# Platinum-doped crystals: distance to the site's neighbours, substitution energy and change in volume per atom

For each of 16 platinum-doped crystals, the table gives the distance to the site's neighbours, substitution energy and change in volume per atom as calculated with r2SCAN+rVV10 in the unnamed plane-wave code.

| crystal | crystal structure | defect | mean distance to neighbours (Å) | substitution energy (eV) | change in volume (%) |
|---|---|---|---|---|---|
| Pd2Si | P-62m | Pt-doped, cell of 27 atoms | 2.41 | -0.16 | 0.26 |
| HgSe | P3_221 | Pt-doped, cell of 24 atoms | 2.47 | 0.92 | -3.34 |
| AlNi | R-3m | Pt-doped, +1.6% biaxial strain in the (0001) plane, cell of 32 atoms | 2.68 | -1.09 | 0.68 |
| Ni2Si3 | P6_3/mmc | Pt-doped, cell of 30 atoms | 2.47 | -0.23 | 2.03 |
| Cu2ZnSnS4 | I-42m | Pt-doped, cell of 32 atoms | 2.34 | 2.49 | 0.15 |
| CaRh2 | cubic Laves | Pt-doped, cell of 24 atoms | 2.67 | -1.07 | 0.33 |
| Ge2Sb2Te5 | P-3m1 | Pt-doped, cell of 36 atoms | 2.74 | 0.19 | -2.91 |
| CoSi2 | fluorite | Pt-doped, cell of 24 atoms | 2.45 | -0.15 | 2.94 |
| Fe | fcc | Pt-doped, cell of 27 atoms | 2.62 | -0.83 | 1.29 |
| TiCo2 | cubic Laves | Pt-doped, cell of 24 atoms | 2.43 | -0.66 | 2.44 |
| ZnO | zinc blende | Pt-doped, cell of 32 atoms | 2.17 | 5.77 | 1.72 |
| RhMo | R-3m | Pt-doped, −1% biaxial strain in the (0001) plane, cell of 32 atoms | 2.74 | -0.28 | 0.18 |
| MoS2 | P6_3/mmc | Pt-doped, cell of 24 atoms | 2.44 | 4.70 | 1.83 |
| HgS | zinc blende | Pt-doped, cell of 32 atoms | 2.35 | 1.52 | -1.41 |
| AlPd | P2_13 | Pt-doped, cell of 32 atoms | 2.78 | -0.43 | 0.04 |
| ZnS | P6_3mc | Pt-doped, cell of 32 atoms | 2.37 | 3.31 | 0.31 |

Where the substitution energy is higher, the distance to the site's neighbours is mostly smaller. For Pt-doped Ge2Sb2Te5 and Pt-doped TiCo2 the order is different: Pt-doped Ge2Sb2Te5 has the higher substitution energy (0.19 eV versus -0.66 eV), while its distance to the site's neighbours (2.74 Å) is larger than that of Pt-doped TiCo2 (2.43 Å). Another exception is Pt-doped HgSe. Although it has a higher substitution energy than Pt-doped Pd2Si (0.92 eV compared with -0.16 eV), its distance to the site's neighbours of 2.47 Å is larger than the 2.41 Å found for Pt-doped Pd2Si. Energies are given for neutral defects, taking the pure elements as the source and sink of atoms.